**Summary of mean nearest-neighbour distance, surface energy, band gap and electron affinity for films that contain magnesium**

Listed here are 13 films that contain magnesium with their mean nearest-neighbour distance, surface energy, band gap and electron affinity, all calculated at the PBEsol level using the unnamed plane-wave code.

```
crystal            crystal structure    film  mean nearest-neighbour distance (Å)  surface energy (J/m²)  band gap (eV)  electron affinity (eV)
MgVO3(010)                      Cmcm  15.2 Å                                1.817                  0.815          0.651                   3.802
MgBi2O6(100)                P4_2/mnm   4.9 Å                                2.035                  1.054          0.797                   6.982
Mg2TaN3(010)                    C2/m   9.2 Å                                2.047                  3.148          0.536                   4.080
MgZn2N2(10-11)                 P-3m1   5.1 Å                                2.065                  1.056          0.242                   3.561
Sr2MgB2S6(100)                  C2/m   9.7 Å                                2.090                  0.489          1.593                   2.850
Mg2Zn3S5(11-20)                  R3m   5.8 Å                                2.302                  0.567          2.807                   3.295
Mg2Zn2CdS5(11-20)                R3m   3.9 Å                                2.305                  0.398          2.569                   3.584
MgZnCd2S4(11-20)                P3m1   4.0 Å                                2.350                  0.384          2.775                   3.568
Mg2ZnCdSe4(100)                I-42m   8.9 Å                                2.440                  1.088          0.449                   5.421
Mg6Se5S(010)                    C2/m  11.5 Å                                2.590                  0.778          1.210                   3.805
Mg2Zn3Te5(010)                   R3m   8.7 Å                                2.629                  0.302          2.181                   3.343
CaMg2Sb2(10-11)                P-3m1  14.2 Å                                2.866                  0.813          0.850                   4.074
MgTe(10-10)                NiAs type  14.5 Å                                2.915                  0.509          1.278                   4.394
```

Crystals with a larger band gap tend to have a lower surface energy. Compare Mg2Zn3S5(11-20) and Mg2Zn3Te5(010): 2.807 eV against 2.181 eV for the band gap, but 0.567 J/m² against 0.302 J/m² for the surface energy, so the surface energy of Mg2Zn3S5(11-20) is higher despite its larger band gap.

Averaged over the 5 crystals that contain sulfur, the band gap is 2.191 eV. For the others it is 0.873 eV. The band gap ranges from 0.242 eV for MgZn2N2(10-11) to 2.807 eV for Mg2Zn3S5(11-20).